Below are 8 crystals of space group P-4m2 with their band gap and formation energy. I computed every value in the unnamed code at the r2SCAN+rVV10 level.

| crystal | band gap (eV) | formation energy (eV/atom) |
|---|---|---|
| MgCdTe2 | 2.01 | -0.767 |
| ZrTiCo2P2 | 1.28 | -1.014 |
| ZrTiCo2As2 | 1.25 | -0.882 |
| ZrTiCo2Sb2 | 1.12 | -0.718 |
| ZrTiCo2Bi2 | 1.05 | -0.361 |
| ZnCoTe2 | 0.67 | -0.149 |
| Nb6CoRh | 0.00 | -0.163 |
| CuHgI4 | 0.00 | -0.483 |

Crystals with a higher formation energy mostly have a smaller band gap. This does not hold for ZnCoTe2 and CuHgI4: ZnCoTe2 has the higher formation energy of the two, -0.149 eV/atom against -0.483 eV/atom, and still the larger band gap, 0.67 eV against 0.00 eV. In the series ZrTiCo2P2 1.28 eV, ZrTiCo2As2 1.25 eV, ZrTiCo2Sb2 1.12 eV, ZrTiCo2Bi2 1.05 eV, only one element changes, moving down a group of the periodic table, and the band gap falls at every step.